**Crystals of three elements: density, Poisson's ratio and elastic constant C12**

For 17 crystals of three elements we compute the density, Poisson's ratio and elastic constant C12 with PET-OMat-S, using UPET, and collect the results in the table below.

<table>
<tr><th>crystal</th><th>density (g/cm³)</th><th>Poisson's ratio</th><th>C12 (GPa)</th></tr>
<tr><td>Si6SnC7 (R3m)</td><td>3.9</td><td>0.18</td><td>85.5</td></tr>
<tr><td>Al4GaN5 (R3m)</td><td>3.8</td><td>0.23</td><td>105.4</td></tr>
<tr><td>Al3BAs4 (P-43m)</td><td>3.9</td><td>0.23</td><td>52.3</td></tr>
<tr><td>Hf2PN (R-3m)</td><td>11.4</td><td>0.25</td><td>110.9</td></tr>
<tr><td>CaLiGa (P-6m2)</td><td>2.7</td><td>0.27</td><td>23.2</td></tr>
<tr><td>NbSi2C3 (P3m1)</td><td>4.3</td><td>0.27</td><td>101.3</td></tr>
<tr><td>LiGaTe2 (I-42d)</td><td>4.5</td><td>0.27</td><td>18.7</td></tr>
<tr><td>In2AsP (P3m1)</td><td>5.0</td><td>0.27</td><td>37.6</td></tr>
<tr><td>KNa2P (Heusler)</td><td>2.0</td><td>0.27</td><td>14.9</td></tr>
<tr><td>In6SbP5 (P3m1)</td><td>4.8</td><td>0.28</td><td>36.7</td></tr>
<tr><td>HgZnTe2 (P-4m2)</td><td>6.5</td><td>0.30</td><td>16.9</td></tr>
<tr><td>NbAlCu2 (P4/mmm)</td><td>7.3</td><td>0.31</td><td>124.4</td></tr>
<tr><td>Hf2AlCu (P4/mmm)</td><td>10.5</td><td>0.33</td><td>97.1</td></tr>
<tr><td>NbCrN2 (R-3m)</td><td>7.3</td><td>0.33</td><td>237.2</td></tr>
<tr><td>EuMnO2 (R-3m)</td><td>7.1</td><td>0.33</td><td>88.6</td></tr>
<tr><td>V2ReW (Heusler)</td><td>13.7</td><td>0.33</td><td>175.5</td></tr>
<tr><td>Nb5Cr4W (P4/mmm)</td><td>9.2</td><td>0.40</td><td>142.1</td></tr>
</table>

On the whole, the Poisson's ratio grows with the density, although the trend admits exceptions. One exception concerns Hf2PN and In6SbP5: Hf2PN has the higher density, 11.4 g/cm³ compared with 4.8 g/cm³, but its Poisson's ratio, 0.25, is lower than the 0.28 of In6SbP5.